Computed effective electron mass and band gap for crystals that contain sulfur

Listed below are the effective electron mass and band gap of 18 crystals that contain sulfur, as calculated with PBEsol+D3(BJ) using GPAW. The crystal structures were relaxed beforehand with PBE+D3(BJ). Mean atomic masses were obtained from the chemical formulas rather than from the calculations.

```
crystal,structure,electron mass (mₑ),mean atomic mass (u),band gap (eV)
In3Se2S,Cm,0.08,89.1,0.341
GaIn3Se2S2,P3m1,0.09,79.5,0.482
GaInSeS,P-6m2,0.10,73.9,0.565
Ga4TeSe2S,P3m1,0.11,74.6,0.507
GaInSeS,R3m,0.11,73.9,0.679
Ga6In2Se5S3,P3m1,0.12,71.2,0.674
Ga4Se3S,Pm,0.12,68.5,0.854
InS,P6_3mc,0.12,73.4,0.645
Ga3Se2S,Cm,0.13,66.5,0.948
Bi2Sb2Te2Se3S,R3m,0.14,118.6,0.431
Bi2Sb2Te2Se3S,Cm,0.14,118.6,0.457
Ga3InS4,P3m1,0.17,56.5,1.139
Sn4Se3S5,P3m1,0.31,72.7,0.504
Sn2SeS3,P3m1,0.32,68.8,0.550
Sn4SeS7,P3m1,0.33,64.9,0.510
Al4TeSe2S,P3m1,0.44,53.2,0.505
GaS,P6_3mc,0.49,50.9,1.442
As2S3,P-1,0.58,49.2,1.426
```

Of the crystals listed, As2S3 has the largest effective electron mass (0.58 mₑ) and In3Se2S the smallest effective electron mass (0.08 mₑ). The effective electron masses and mean atomic masses in the table are broadly anticorrelated: crystals with a larger effective electron mass mostly show a lower mean atomic mass. This trend is not followed by Bi2Sb2Te2Se3S (R3m) and GaInSeS (P-6m2). For Bi2Sb2Te2Se3S (R3m), the effective electron mass is 0.14 mₑ and the mean atomic mass is 118.6 u, while for GaInSeS (P-6m2) they are 0.10 mₑ and 73.9 u. Thus the effective electron mass of Bi2Sb2Te2Se3S (R3m) is larger, but its mean atomic mass is higher. Bi2Sb2Te2Se3S (Cm) and GaInSeS (R3m) constitute a further exception. The effective electron mass of Bi2Sb2Te2Se3S (Cm) (0.14 mₑ) is larger than that of GaInSeS (R3m) (0.11 mₑ), but its mean atomic mass (118.6 u) is higher than that of GaInSeS (R3m) (73.9 u). Averaged over the 7 crystals that contain indium, the effective electron mass is 0.11 mₑ. For the other crystals, the average is 0.28 mₑ.

No conclusion about the synthesis of all of these crystals can be drawn from calculations of this type, and some of them have been described only on paper.